# Computed density, formation energy and mean nearest-neighbour distance for a set of crystals of two elements

This table gives calculated density, formation energy and mean nearest-neighbour distance for 12 crystals of two elements. The method is optB86b-vdW, and the program is VASP 6.6.1. Unlike the other columns, the mean atomic mass comes from the chemical formula, not from the calculations.

\begin{tabular}{lrrrr}
\hline
crystal & density (g/cm³) & formation energy (eV/atom) & mean atomic mass (u) & mean nearest-neighbour distance (Å) \\
\hline
PtSn2 (fluorite) & 10.4 & -0.4690 & 144.2 & 2.818 \\
NbTe4 (P4/mcc) & 6.8 & -0.3180 & 120.7 & 2.895 \\
ZrZn (CsCl type) & 7.1 & -0.3004 & 78.3 & 2.870 \\
IrGe (Pnma) & 13.8 & -0.2967 & 132.4 & 2.505 \\
Pt3Mo (I4/mmm) & 18.6 & -0.2849 & 170.3 & 2.750 \\
NiSi (CsCl type) & 6.4 & -0.2677 & 43.4 & 2.449 \\
TaTe4 (P4/mcc) & 7.8 & -0.2376 & 138.3 & 2.891 \\
TaAl3 (I4/mmm) & 6.9 & -0.2333 & 65.5 & 2.747 \\
Mg2Ge3 (C2/m) & 4.5 & -0.0369 & 53.3 & 2.894 \\
Al5Cu (C2/m) & 3.5 & -0.0274 & 33.1 & 2.761 \\
SiGe (zinc blende) & 3.8 & 0.0380 & 50.4 & 2.425 \\
Al7Sn (P4/mmm) & 3.6 & 0.0736 & 38.4 & 2.870 \\
\hline
\end{tabular}

- In general, the mean atomic mass is higher where the density is higher, though not in every case.
- ZrZn and NbTe4 go against the tendency. With 7.1 g/cm³ against 6.8 g/cm³, the density of ZrZn is higher, while its mean atomic mass, 78.3 u, is lower than that of NbTe4, 120.7 u.
- Although NbTe4 has the heavier atoms, it is the less dense of the two. Its atoms take up more room, 29.31 Å³ against 18.20 Å³ for ZrZn, and that is the reason.
- For NbTe4 and TaAl3, the densities almost match at 6.8 g/cm³ and 6.9 g/cm³, yet the mean atomic masses are clearly apart, 120.7 u against 65.5 u.
- Of all entries, Pt3Mo shows the highest density and Al5Cu the lowest density.
- For the density, the mean is 4.7 g/cm³ over the 3 crystals that contain aluminium and 8.8 g/cm³ over all others.